# Calculated formation energy and Young's modulus for crystals of space group C222

This table covers 9 crystals of space group C222. For each crystal it gives formation energy and Young's modulus. The values come from PET-MAD-S 1.6 calculations run in UPET.

```
crystal        formation energy (eV/atom)  Young's modulus (GPa)
Ti2NbVSi8                         -0.5097                  298.5
HfTa2Si6                          -0.4634                  297.2
ZrTi2NbSi6Ge2                     -0.4821                  233.5
Ti2NbGe6                          -0.3722                  210.5
Zr3HfSi8                          -0.5213                  207.1
Si4GeSn                            0.0919                  110.3
AlGa5Sb6                          -0.2383                   70.0
AuPtSn8                           -0.0958                   58.3
AuPdSn8                           -0.0594                   50.9
```

For Si4GeSn, the formation energy is 0.0919 eV/atom. No other crystal in the table reaches this value. At the other end, Zr3HfSi8 has the lowest formation energy, -0.5213 eV/atom. The data show an inverse tendency. A higher Young's modulus generally comes with a lower formation energy. Compare HfTa2Si6 with Zr3HfSi8. The Young's modulus is 297.2 GPa for HfTa2Si6 and 207.1 GPa for Zr3HfSi8, so it is higher for HfTa2Si6. The formation energy is -0.4634 eV/atom for HfTa2Si6 and -0.5213 eV/atom for Zr3HfSi8, which is higher for HfTa2Si6. The comparison of Si4GeSn with AuPtSn8 gives another exception. Si4GeSn reaches the higher Young's modulus of the two, with 110.3 GPa for Si4GeSn and 58.3 GPa for AuPtSn8. For formation energy, the value of Si4GeSn is higher, with 0.0919 eV/atom for Si4GeSn and -0.0958 eV/atom for AuPtSn8. The 3 crystals that contain tin have a mean formation energy of -0.0211 eV/atom. The other crystals have a mean formation energy of -0.4312 eV/atom.